Band gaps of crystals that contain sulfur

The 8 crystals that contain sulfur in the table come with their band gaps. These are LDA results from GPAW 26.7.0. The crystal structures were relaxed beforehand with r2SCAN+D3(BJ). The mean atomic mass is not a calculated result. It follows from the formula. With LDA, calculated band gaps usually come out below the measured values. Calculations of this kind do not show whether all of these crystals can be made. Some of them exist only on paper.

```
crystal     structure  mean atomic mass (u)  band gap (eV)
W2Mo2Te5S3         Pm                 107.8          0.657
ReW3Se3S5        P3m1                  94.6          0.000
WS2          P6_3/mmc                  82.7          0.925
Sb2S3            Pnma                  67.9          1.201
SnBiPS6            R3                  61.2          0.476
SnS2             Ibam                  60.9          1.795
ZrS2        CdI2 type                  51.8          0.750
ZrSiS4           P2/m                  41.3          0.000
```

We see no clear pattern between band gap and mean atomic mass in this set.